**Band gaps of crystals that contain hydrogen**

Band gaps, calculated with r2SCAN+D3(BJ) in GPAW 26.7.0, for 10 crystals that contain hydrogen. Values are below. Not computed: mean atomic mass. It is fixed by the formula.

| crystal | structure | band gap (eV) | mean atomic mass (u) |
|---|---|---|---|
| CsH | rock salt | 2.6 | 67.0 |
| ZnAu2SiH8 | P3m1 | 0.0 | 41.3 |
| HBr | P6_3/mmc | 1.5 | 40.5 |
| HBr | rock salt | 0.0 | 40.5 |
| TeH2O4 | P2_12_12_1 | 2.3 | 27.7 |
| H2Se | P4_2nm | 4.1 | 27.0 |
| H6C6Br3N | P2_1/m | 3.7 | 20.7 |
| K2ZnSiH8 | P3m1 | 2.7 | 15.0 |
| SnH9C3Cl | P2_1/m | 5.2 | 14.2 |
| H2O | C222_1 | 5.7 | 6.0 |

Trend: larger band gap, lower mean atomic mass. It holds for most rows, not all. CsH and HBr (rock salt) go against this. Band gap: 2.6 eV for CsH, 0.0 eV for HBr (rock salt). Mean atomic mass: 67.0 u for CsH, 40.5 u for HBr (rock salt). So CsH has the larger band gap but the higher mean atomic mass.